Listed below are 6 crystals that contain arsenic. For each, the Poisson's ratio, transverse speed of sound and density were obtained by calculation with PET-OMAD-S in UPET 0.3.1.

| crystal | structure | Poisson's ratio | transverse speed of sound (km/s) | density (g/cm³) |
|---|---|---|---|---|
| Sc2AsP | P4/mmm | 0.248 | 3.6 | 4.28 |
| Pt2AsN3 | P2_1 | 0.281 | 2.5 | 11.99 |
| AlGaIn8As4P6 | P1 | 0.294 | 2.5 | 4.91 |
| GaInAs2 | P3m1 | 0.285 | 2.3 | 5.44 |
| Cd2Sn2AsP3 | Pc | 0.304 | 2.3 | 5.07 |
| K4Na4Si3GeAs8 | C2 | 0.331 | 1.7 | 3.09 |

Of all crystals listed, K4Na4Si3GeAs8 has the highest Poisson's ratio (0.331) and Sc2AsP the lowest (0.248). A higher transverse speed of sound goes, as a rule, with a lower Poisson's ratio. Of AlGaIn8As4P6 and GaInAs2, it is AlGaIn8As4P6 that has the higher transverse speed of sound (2.5 km/s, against 2.3 km/s for GaInAs2). Its Poisson's ratio, however, is higher: 0.294 against 0.285.